This table contains calculated gap between filled and empty levels, substitution energy, distance to the site's neighbours and change in volume per atom for 8 mercury-doped crystals. Method: HSE06. Code: unnamed code.

```
crystal     crystal structure                      defect  gap between filled and empty levels (eV)  substitution energy (eV)  mean distance to neighbours (Å)  change in volume (%)
GaAgTe2                 I-42d  Hg-doped, cell of 32 atoms                                     0.000                      1.35                           2.8054                   0.9
In2Si2O7                 C2/m  Hg-doped, cell of 33 atoms                                     1.244                      5.44                           2.3001                   1.1
CdSe                 wurtzite  Hg-doped, cell of 36 atoms                                     1.425                      0.93                           2.6747                   0.1
CdTe                 wurtzite  Hg-doped, cell of 36 atoms                                     1.435                      0.66                           2.8441                   0.0
BeCdGe2P4                 I-4  Hg-doped, cell of 40 atoms                                     1.691                      0.47                           2.4958                  -0.1
Zn4CdTe4Se               Imm2  Hg-doped, cell of 50 atoms                                     1.809                      0.76                           2.7556                   0.0
ZnAg2SiO4                  Pc  Hg-doped, cell of 32 atoms                                     1.891                      3.18                           2.2114                   2.6
ZnAg2I4                Pmn2_1  Hg-doped, cell of 28 atoms                                     2.848                      0.99                           2.8234                   1.4
```

A higher substitution energy mostly goes with a larger change in volume per atom in these crystals. Counter to this, Hg-doped GaAgTe2 combines a higher substitution energy than Hg-doped ZnAg2I4 (1.35 eV against 0.99 eV) with a smaller change in volume per atom (0.9 % against 1.4 %). No crystal in the table exceeds Hg-doped In2Si2O7 in substitution energy (5.44 eV), and none falls below Hg-doped BeCdGe2P4 (0.47 eV).